Below are electron affinity, band gap and ionisation energy of 7 films with (010) faces that contain sulfur. All values come from PBEsol calculations run in GPAW. Geometries come from an earlier relaxation with r2SCAN.

```
crystal,crystal structure,film,electron affinity (eV),band gap (eV),ionisation energy (eV)
Pb3Se2S(010),Immm,6.0 Å,3.103,1.382,4.5
PbSnS2(010),Amm2,10.3 Å,3.928,0.881,4.8
Zn2BeTeS2(010),Imm2,7.8 Å,3.242,1.659,4.9
GaInTeS2(010),Imm2,15.0 Å,3.340,1.790,5.1
Cd3SeS2(010),Imm2,6.3 Å,4.194,1.528,5.7
Cd4TeSeS2(010),Cm,6.4 Å,4.020,1.762,5.8
PbSO3(010),P2_1/m,5.3 Å,2.603,3.259,5.9
```

Where the ionisation energy is higher, the band gap is larger in most cases. Not every pair follows this. For PbSnS2(010) the ionisation energy is 4.8 eV, for Pb3Se2S(010) it is 4.5 eV, yet the band gap of PbSnS2(010), at 0.881 eV, is smaller than the 1.382 eV of Pb3Se2S(010). The band gap is largest for PbSO3(010) and smallest for PbSnS2(010), at 3.259 eV and 0.881 eV.